Density of states near the Fermi level and surface energy across a set of films that contain bismuth

Using GPAW with PBEsol, I calculated the density of states near the Fermi level and surface energy of 8 films that contain bismuth, as listed below.

| crystal | crystal structure | film | DOS within 0.2 eV of the Fermi level (states/eV per atom) | surface energy (J/m²) |
|---|---|---|---|---|
| CaBi2(001) | Cmcm | 4.5 Å | 0.84 | 0.6 |
| InNi2Bi(100) | Pmn2_1 | 4.0 Å | 0.80 | 0.9 |
| Bi2TeSe(11-20) | R-3m | 7.0 Å | 0.61 | 0.4 |
| In2Ni3Bi2(001) | C2/m | 10.2 Å | 0.50 | 0.7 |
| LiLaBi2(100) | P4/nmm | 9.1 Å | 0.45 | 1.0 |
| InAgBi(100) | Imm2 | 6.4 Å | 0.36 | 0.4 |
| Au3Bi(100) | Pmmn | 9.1 Å | 0.33 | 1.1 |
| AlGa4Bi5(100) | Imm2 | 6.7 Å | 0.16 | 0.4 |

In this table the density of states near the Fermi level and the surface energy showed no clear relation.